# Volume per atom and effective hole mass of crystals that contain arsenic

For 12 crystals that contain arsenic, the volume per atom and effective hole mass were obtained from HSE06 calculations carried out with the unnamed code, and the results are collected in the following table. The mean atomic mass is obtained from the formula, not from the computational results.

```
crystal	structure	volume per atom (Å³)	mean atomic mass (u)	hole mass (mₑ)
ZnAl2SiAs4	I-42m	22.311	55.89	0.27
MgBeGe2As4	I-4	22.165	59.78	0.20
Ga2AsP	P2_1/m	21.891	61.34	0.20
LiGa3As2Se2	P-4m2	23.133	65.49	0.29
Al6Ag2AsP3Te4	Fmm2	25.552	65.99	0.62
ScZnAsSe	R3m	25.984	66.06	1.50
ZnGa2SiAs4	I-42m	22.302	66.57	0.20
Al3AgAs2Te2	P-4m2	26.645	74.23	0.66
Al4In2Sb4AsP	Cm	28.455	77.54	0.17
ZnInAsSe	R3m	26.065	83.52	0.16
Ga3AuAs2Se2	P-4m2	23.815	89.24	0.10
ZnBiAsSe	R3m	30.091	107.06	0.30
```

The extremes of the effective hole mass in this set are ScZnAsSe, at 1.50 mₑ, and Ga3AuAs2Se2, at 0.10 mₑ, the former being the largest and the latter the smallest. The values of the volume per atom and the effective hole mass vary independently of each other in this table, as far as can be seen. A similar volume per atom does not imply a similar effective hole mass: ScZnAsSe and ZnInAsSe have volumes per atom of 25.984 Å³ and 26.065 Å³ but effective hole masses of 1.50 mₑ and 0.16 mₑ.